**Densities of states near the Fermi level in crystals of space group Pm**

For 12 crystals of space group Pm, the densities of states near the Fermi level given below were calculated with PBE using CP2K. The calculations use structures relaxed earlier with PBEsol. Mean atomic mass is fixed by the formula and needs no calculation.

| crystal | DOS within 0.2 eV of the Fermi level (states/eV per atom) | mean atomic mass (u) |
|---|---|---|
| PdPtIr2Si4 | 0.14 | 99.78 |
| In5Cu3 | 0.35 | 95.59 |
| Ni2Ir2SiGe3 | 0.32 | 93.48 |
| Zn3Ag3GeSn | 0.28 | 88.89 |
| Ni2PdPtSi2Ge2 | 0.25 | 77.54 |
| CoNi2PtSi2Ge2 | 0.30 | 71.60 |
| TiPd2PtSi4 | 0.53 | 71.02 |
| Ni3PtSi4 | 0.28 | 60.44 |
| MnRhB2P2 | 0.27 | 40.24 |
| FeNi3B4 | 0.40 | 34.40 |
| MnNiB2P2 | 0.32 | 32.87 |
| Si3GeC4 | 0.27 | 25.62 |

The density of states near the Fermi level ranges from 0.14 states/eV per atom for PdPtIr2Si4 to 0.53 states/eV per atom for TiPd2PtSi4. No consistent connection between density of states near the Fermi level and mean atomic mass appears in the table.